Table of maximum zone-centre phonon frequency without LO shift and minimum optical phonon frequency for crystals of space group Imm2

The table lists the calculated maximum zone-centre phonon frequency without LO shift and minimum optical phonon frequency of 11 crystals of space group Imm2. All values were obtained with PET-OMat-S in UPET.

| crystal | max. phonon at Γ, no LO shift (cm⁻¹) | min. optical phonon at Γ (cm⁻¹) |
|---|---|---|
| LaSmCu2Rh2 | 253.45 | 74 |
| Al2MoB2 | 841.79 | 163 |
| Ti2TaAl8W | 349.28 | 100 |
| GaB2Sb2As | 593.37 | 89 |
| Ga2SbAs2P | 294.94 | 56 |
| Si5GeC4 | 795.85 | 127 |
| Sc2GeTe2Se2 | 237.48 | -83 |
| In3Sb2As | 195.72 | 37 |
| TiTaNbN3 | 565.23 | -80 |
| YHfCo11 | 322.58 | 84 |
| Al2In3Sb3P2 | 344.36 | 36 |

Al2MoB2 shows the highest minimum optical phonon frequency in the table, 163 cm⁻¹. The lowest minimum optical phonon frequency, -83 cm⁻¹, belongs to Sc2GeTe2Se2. In most cases, a higher maximum zone-centre phonon frequency without LO shift goes with a higher minimum optical phonon frequency. TiTaNbN3 and LaSmCu2Rh2 depart from this tendency. The maximum zone-centre phonon frequency without LO shift of TiTaNbN3 is higher (565.23 cm⁻¹ against 253.45 cm⁻¹), but its minimum optical phonon frequency is lower (-80 cm⁻¹ against 74 cm⁻¹).

Imaginary phonon frequencies are reported in the table as negative values. Where they occur, the structure is not stable in this form.